# Volume per atom and density of crystals of two elements

Logged here are 9 crystals of two elements with their volume per atom and density, computed at the LDA level using VASP 6.6.1. No calculation was needed for the mean atomic mass, which is fixed by the formula.

| crystal | mean atomic mass (u) | volume per atom (Å³) | density (g/cm³) |
|---|---|---|---|
| VPt (P4/mmm) | 123 | 13.5 | 15.1 |
| TaRh3 (Cu3Au type) | 122 | 14.0 | 14.5 |
| CsBr (CsCl type) | 106 | 35.7 | 4.9 |
| SnSe (zinc blende) | 99 | 35.7 | 4.6 |
| InSe (C2/m) | 97 | 24.7 | 6.5 |
| CuSn (NiAs type) | 91 | 17.8 | 8.5 |
| TiCd (P4/nmm) | 80 | 17.6 | 7.6 |
| LiGa3 (Cu3Au type) | 54 | 15.2 | 5.9 |
| Ni3Si (Cu3Au type) | 51 | 10.1 | 8.4 |

On the whole, crystals with a larger volume per atom have a lower density. The tendency is not without exceptions. Compare TaRh3 and Ni3Si. Although TaRh3 has the larger volume per atom (14.0 Å³, with 10.1 Å³ for Ni3Si), its density is higher, at 14.5 g/cm³ against 8.4 g/cm³. Although TaRh3 has more volume per atom than Ni3Si, it comes out denser. The reason is the mean atomic mass: 122 u for TaRh3 against 51 u for Ni3Si. CuSn and LiGa3 are a further exception: CuSn has the larger volume per atom (17.8 Å³ against 15.2 Å³), yet its density is higher, at 8.5 g/cm³ against 5.9 g/cm³. CuSn takes up more volume per atom than LiGa3 but its atoms average 91 u against 54 u. The heavier atoms are what make CuSn the denser crystal. With LDA, volumes generally run slightly below measured values and densities slightly above.